### Results for crystals of space group P3m1 that contain palladium: mean nearest-neighbour distance and formation energy

For 9 crystals of space group P3m1 that contain palladium, we calculated the mean nearest-neighbour distance and formation energy with PBEsol, using VASP. The results are collected in the table.

```
crystal	mean nearest-neighbour distance (Å)	formation energy (eV/atom)
In3Au2Pd	2.7408	-0.0851
InAuPdSn	2.7330	-0.3705
La2Al3Ga3PdPt3	2.6917	-0.9009
AlIn5Pd3	2.6903	-0.4166
InNiAuPd	2.6441	0.0993
In2NiPd	2.6096	0.0697
FeCo3Pd2	2.4949	0.0890
Pd3Pt2Si3Ge2	2.4497	-0.2400
Ni2Pd5Si2Ge2	2.4163	-0.4208
```

The formation energy ranges from -0.9009 eV/atom for La2Al3Ga3PdPt3 to 0.0993 eV/atom for InNiAuPd. If you sort the crystals by mean nearest-neighbour distance, the formation energy column shows no clear pattern. La2Al3Ga3PdPt3 (mean nearest-neighbour distance 2.6917 Å, formation energy -0.9009 eV/atom) and AlIn5Pd3 (mean nearest-neighbour distance 2.6903 Å, formation energy -0.4166 eV/atom) show that two crystals with nearly equal mean nearest-neighbour distance can differ clearly in formation energy.